For 20 films that contain antimony, the electron affinity, band gap and ionisation energy given below were calculated with SCAN using VASP. The geometries used here come from an earlier relaxation with PBEsol.

| crystal | crystal structure | film | electron affinity (eV) | band gap (eV) | ionisation energy (eV) |
|---|---|---|---|---|---|
| OsSbSe(100) | P2_1/c | 11.7 Å | 4.7 | 0.22 | 4.883 |
| In5Sb2As3(110) | – | 11 Å, Sb at the surface | 4.0 | 0.55 | 4.583 |
| GaSb(110) | zinc blende | 8.6 Å | 4.1 | 0.56 | 4.628 |
| InSb(110) | zinc blende | 13.9 Å | 4.0 | 0.58 | 4.602 |
| NaLiSb2Se4(010) | Cm | 5.7 Å | 4.4 | 0.61 | 5.023 |
| NaSbTeSe(11-20) | R3m | 6.3 Å | 4.0 | 0.71 | 4.711 |
| GaAlSb2(11-20) | R3m | 8.7 Å | 4.1 | 0.74 | 4.851 |
| Ga3Sb2As(100) | I-4m2 | 4.2 Å | 4.1 | 0.84 | 4.910 |
| Bi3SbTe3Se3(010) | Cm | 8.5 Å | 4.2 | 0.85 | 5.007 |
| AlIn2Sb3(11-20) | P3m1 | 9.1 Å | 3.9 | 0.87 | 4.813 |
| Al2SbAs(11-20) | R3m | 8.4 Å | 4.2 | 1.05 | 5.290 |
| In2SbAs(11-20) | P3m1 | 8.9 Å | 3.9 | 1.14 | 5.037 |
| AlSb(10-10) | wurtzite | 11.3 Å | 3.8 | 1.19 | 5.037 |
| Al2Ga3Sb4As(010) | Cm | 4.3 Å | 3.8 | 1.35 | 5.148 |
| Al3Sb2P(110) | Cmc2_1 | 12.5 Å | 3.9 | 1.47 | 5.362 |
| Al2In3SbP4(010) | Cm | 8.2 Å | 4.0 | 1.50 | 5.487 |
| Ca2SbBr(11-20) | P-6m2 | 10.6 Å | 3.1 | 1.50 | 4.608 |
| Al6SbAs5(10-10) | P31m | 18.3 Å | 3.8 | 1.57 | 5.366 |
| Ga5In3Sb2N10(11-20) | – | 8 Å, Sb at the surface | 3.6 | 1.58 | 5.212 |
| Al2SbP(11-20) | R3m | 4.1 Å | 3.7 | 2.07 | 5.765 |

A larger band gap tends to go with a higher ionisation energy, although not in every case. Ca2SbBr(11-20) has a larger band gap than NaLiSb2Se4(010) (1.50 eV against 0.61 eV), yet its ionisation energy is lower, at 4.608 eV against 5.023 eV. Al2SbP(11-20) shows the highest ionisation energy in the table (5.765 eV), while In5Sb2As3(110) shows the lowest ionisation energy (4.583 eV). The mean ionisation energy is 5.538 eV for the 3 crystals that contain phosphorus and 4.924 eV for all other crystals in the table.